We run PBEsol calculations in FLEUR MaX-R8.1 on 11 crystals of space group P4/mmm that contain ruthenium and collect their density of states near the Fermi level, degree of spin polarisation near the Fermi level and net spin moment per atom in the table below. We take the crystal structures as relaxed beforehand with PBE, and compute everything here on top of them.

```
crystal    DOS within 0.2 eV of the Fermi level (states/eV per atom)  degree of spin polarisation (%)  net moment per atom (μB)
ZrCrRu2                                                         1.10                            74.29                      0.55
NiCu2Ru                                                         1.47                            43.08                      0.41
NbRuPb2O6                                                       0.31                            36.93                      0.10
Co3NiRu4                                                        1.64                            35.59                      0.65
Fe2NiRu                                                         1.72                            24.24                      1.66
Fe2PtRu                                                         1.65                            21.46                      1.81
NiPt2Ru                                                         1.42                            20.09                      0.12
AlNi6Ru                                                         1.21                            13.97                      0.40
TaRuC2                                                          0.75                            11.87                      0.09
BaSrRu2O6                                                       0.54                             5.77                      0.35
Fe2CoRu                                                         1.24                             1.99                      1.98
```

Fe2CoRu has the largest net spin moment per atom in the table, 1.98 μB, and TaRuC2 has the smallest, 0.09 μB. If we compare any two crystals, the one with the larger net spin moment per atom most often has the higher density of states near the Fermi level as well. One exception shows up with ZrCrRu2 and NiPt2Ru: ZrCrRu2 has the larger net spin moment per atom (0.55 μB against 0.12 μB), and still its density of states near the Fermi level is lower, 1.10 states/eV per atom against 1.42 states/eV per atom. Among these crystals, 3 contain iron. Their net spin moment per atom averages 1.82 μB, compared with 0.33 μB for the others.